This table collects our PET-MAD-S 1.6 results for the substitution energy and distance to the site's neighbours of 8 bismuth-doped crystals. We run all calculations in UPET 0.3.1.

```
crystal     crystal structure                             defect  substitution energy (eV)  mean distance to neighbours (Å)
Ge2Sb2Te5                  Cm         Bi-doped, cell of 36 atoms                     -0.27                             3.14
SrAg4Sb2                 R-3m         Bi-doped, cell of 28 atoms                      0.37                             3.14
SnPbTe2                P4/mmm         Bi-doped, cell of 32 atoms                      1.08                             3.20
ZnHg3Te4                P-43m         Bi-doped, cell of 32 atoms                      1.28                             2.78
Si3Ge5                  P-43m         Bi-doped, cell of 32 atoms                      1.31                             2.69
Ta2PdSe3S3                  –  Bi-doped, sheet, cell of 27 atoms                      1.42                             2.95
BeGeAs2                   R3m         Bi-doped, cell of 28 atoms                      1.47                             2.73
HfSn3O8                  P2/m         Bi-doped, cell of 24 atoms                      3.07                             2.18
```

Sorting the rows by distance to the site's neighbours shows that the substitution energy mostly drops along the way, so a larger distance to the site's neighbours tends to mean a lower substitution energy. The tendency does not hold for Bi-doped SnPbTe2 and Bi-doped Ge2Sb2Te5. Although Bi-doped SnPbTe2 has the larger distance to the site's neighbours of the two, 3.20 Å against 3.14 Å, its substitution energy of 1.08 eV is higher than the -0.27 eV of Bi-doped Ge2Sb2Te5.

The defects are neutral, and their energies refer to atoms exchanged with the pure elements.